This table gives 8 films that contain yttrium with their surface energy, band gap and electron affinity, calculated in GPAW 26.7.0 with r2SCAN.

```
crystal        crystal structure    film  surface energy (J/m²)  band gap (eV)  electron affinity (eV)
YCrO3(001)                  Pnma  10.4 Å                   1.79          1.363                   3.126
YAlO3(11-20)                R-3c   7.9 Å                   1.50          4.642                   2.069
YSc5N6(010)                 Cmmm   6.8 Å                   1.53          0.650                   3.225
YNbO4(010)                  Imm2   6.6 Å                   0.75          4.672                   2.285
Ba2YNbO6(110)              Fm-3m  12.0 Å                   1.40          2.919                   2.467
Y2Si2O7(010)              P2_1/c  16.2 Å                   1.18          4.823                   1.885
YOF(100)                  P4/nmm   9.5 Å                   1.19          4.191                   0.878
Ba2YTaO6(110)              Fm-3m   8.9 Å                   1.52          2.633                   2.810
```

Electron affinity is largest for YSc5N6(010) (3.225 eV) and smallest for YOF(100) (0.878 eV). Crystals with a larger band gap mostly have a smaller electron affinity, with some exceptions. One exception: the band gap of YNbO4(010) is larger than that of YOF(100), 4.672 eV against 4.191 eV, yet its electron affinity, 2.285 eV, is larger than 0.878 eV.